## Values of volume per atom, minimum direct gap and density obtained for crystals that contain hydrogen

For 12 crystals that contain hydrogen, the volume per atom, minimum direct gap and density were calculated with AM05 using SIESTA 5.4.2, and the results are given in the following table. No calculation was needed for the mean atomic mass, which was derived from the formula of each crystal.

<table>
<tr><th>crystal</th><th>structure</th><th>volume per atom (Å³)</th><th>minimum direct gap (eV)</th><th>mean atomic mass (u)</th><th>density (g/cm³)</th></tr>
<tr><td>YHSe</td><td>P-6m2</td><td>16.204</td><td>1.76</td><td>56.30</td><td>5.769</td></tr>
<tr><td>RbZn2BH2O3</td><td>R32</td><td>14.825</td><td>4.48</td><td>30.78</td><td>3.448</td></tr>
<tr><td>K2PtH6</td><td>Fm-3m</td><td>15.119</td><td>4.15</td><td>31.04</td><td>3.409</td></tr>
<tr><td>SrH2</td><td>fluorite</td><td>16.650</td><td>2.79</td><td>29.88</td><td>2.980</td></tr>
<tr><td>NaHO</td><td>R3m</td><td>10.090</td><td>3.42</td><td>13.33</td><td>2.194</td></tr>
<tr><td>RbKH2</td><td>P4/mmm</td><td>25.531</td><td>2.77</td><td>31.65</td><td>2.058</td></tr>
<tr><td>MgH4Cl2O2</td><td>C2/m</td><td>13.430</td><td>5.70</td><td>14.58</td><td>1.803</td></tr>
<tr><td>MgH2</td><td>rutile</td><td>10.261</td><td>4.32</td><td>8.77</td><td>1.420</td></tr>
<tr><td>NaH</td><td>rock salt</td><td>14.218</td><td>4.53</td><td>12.00</td><td>1.401</td></tr>
<tr><td>LiHS</td><td>Pmc2_1</td><td>16.130</td><td>3.40</td><td>13.34</td><td>1.373</td></tr>
<tr><td>LiHS</td><td>Pcca</td><td>16.135</td><td>3.36</td><td>13.34</td><td>1.373</td></tr>
<tr><td>LiHS</td><td>Ama2</td><td>16.145</td><td>3.37</td><td>13.34</td><td>1.372</td></tr>
</table>

A smaller volume per atom was usually found in the crystals whose minimum direct gap was larger. One exception was RbZn2BH2O3, whose minimum direct gap of 4.48 eV was larger than the 3.42 eV of NaHO, while its volume per atom, 14.825 Å³, was larger than that of NaHO, 10.090 Å³.